Below you'll find the band gap and mean nearest-neighbour distance of 14 films with (11-20) faces that contain sulfur. Everything was calculated in Quantum ESPRESSO at the PBEsol level.

```
crystal            crystal structure                   film  band gap (eV)  mean nearest-neighbour distance (Å)
GaCuSO(11-20)                   P3m1                  5.2 Å          0.000                                 2.01
Zn2BeS3(11-20)                  P3m1                  3.7 Å          3.389                                 2.12
Zn3BeSeS3(11-20)                 R3m                  9.4 Å          2.397                                 2.22
Nb2CS(11-20)                P6_3/mmc                  6.5 Å          0.000                                 2.22
MgZn3HgS5(11-20)                 R3m                  3.9 Å          2.397                                 2.27
ZnIn4P4S(11-20)                  R3m                  4.1 Å          1.673                                 2.41
S(11-20)                       Pm-3m                 16.0 Å          0.000                                 2.45
Hg5Se2S3(11-20)                  R3m                  4.2 Å          1.257                                 2.47
Zn2Cd2Te3S(11-20)                  –  9 Å, S at the surface          1.387                                 2.51
CdHgTeS(11-20)                  P3m1                  8.7 Å          1.025                                 2.56
CdPbSeS(11-20)                   R3m                  4.1 Å          1.788                                 2.57
CdPbS2(11-20)                   R-3m                  6.0 Å          0.467                                 2.59
Cd2SeS(11-20)                   R-3m                  5.9 Å          0.000                                 2.69
Ba2SO(11-20)                    R-3m                  6.2 Å          1.608                                 2.70
```

Of all the crystals listed, Ba2SO(11-20) comes out with the largest mean nearest-neighbour distance, 2.70 Å, while GaCuSO(11-20) has the smallest, 2.01 Å. As far as this table goes, mean nearest-neighbour distance and band gap look unrelated. Cd2SeS(11-20) and Ba2SO(11-20) have nearly the same mean nearest-neighbour distance, 2.69 Å and 2.70 Å, but their band gap differs clearly: 0.000 eV against 1.608 eV.